### Table of change in volume per atom and distance to the site's neighbours for selenium-doped crystals that contain arsenic

This table holds calculated values for 9 selenium-doped crystals that contain arsenic. It gives their change in volume per atom and distance to the site's neighbours. SevenNet-0 in SevenNet 0.13.0 was used.

```
crystal      crystal structure                      defect  change in volume (%)  mean distance to neighbours (Å)
Al4SbAsP2                   Pm  Se-doped, cell of 32 atoms                  -0.1                            2.505
AlAs               zinc blende  Se-doped, cell of 32 atoms                  -0.2                            2.515
Al5SbAs3P                  R3m  Se-doped, cell of 40 atoms                  -0.2                            2.520
Al5GaAs3P3                  Cm  Se-doped, cell of 24 atoms                  -0.1                            2.530
GaAlAs2                  P-4m2  Se-doped, cell of 32 atoms                   0.0                            2.533
Al4In3As3P4                R3m  Se-doped, cell of 42 atoms                  -0.1                            2.537
In2AsP                     R3m  Se-doped, cell of 28 atoms                   0.4                            2.743
InAs               zinc blende  Se-doped, cell of 32 atoms                   0.7                            2.780
Sn4As3P                  Pm-3m  Se-doped, cell of 32 atoms                   0.5                            2.932
```

Among the crystals, 6 contain aluminium. On average, their change in volume per atom is -0.1 %. The remaining crystals average 0.5 %. The distance to the site's neighbours and the change in volume per atom tend to rise together. A larger distance to the site's neighbours mostly goes with a larger change in volume per atom. Compare Se-doped Al5SbAs3P and Se-doped Al4SbAsP2. Se-doped Al5SbAs3P has a larger distance to the site's neighbours, 2.520 Å against 2.505 Å. Yet its change in volume per atom is smaller, -0.2 % against -0.1 %.